### A table of ionisation energy and band gap for films with (110) faces

We calculated the ionisation energy and band gap of 8 films with (110) faces with PBE+D3 in SIESTA, and the results are listed below. The crystal structures had been relaxed beforehand with PBE.

| crystal | crystal structure | film | ionisation energy (eV) | band gap (eV) |
|---|---|---|---|---|
| GaP(110) | zinc blende | 5.8 Å | 5.3 | 0.496 |
| SiGeO4(110) | C222_1 | 15.2 Å | 8.1 | 3.898 |
| Mg2As2O7(110) | C2/m | 10.4 Å | 7.3 | 3.190 |
| In2Si2O7(110) | C2/m | 10.5 Å | 7.1 | 1.978 |
| GeSnO4(110) | I4_1md | 4.7 Å | 8.1 | 1.943 |
| ZnGeP2(110) | I-42d | 7.8 Å | 5.3 | 0.720 |
| SiO2(110) | I-4 | 6.3 Å | 8.1 | 3.504 |
| Na2LiGaAs2(110) | Cmce | 13.9 Å | 3.9 | 0.714 |

On average, the ionisation energy is 7.7 eV for the 5 crystals that contain oxygen and 4.8 eV for the rest. A larger band gap mostly goes with a higher ionisation energy here, although the trend is not strict. Not every crystal fits, though. Mg2As2O7(110) has a larger band gap than GeSnO4(110) (3.190 eV against 1.943 eV), yet a lower ionisation energy (7.3 eV against 8.1 eV).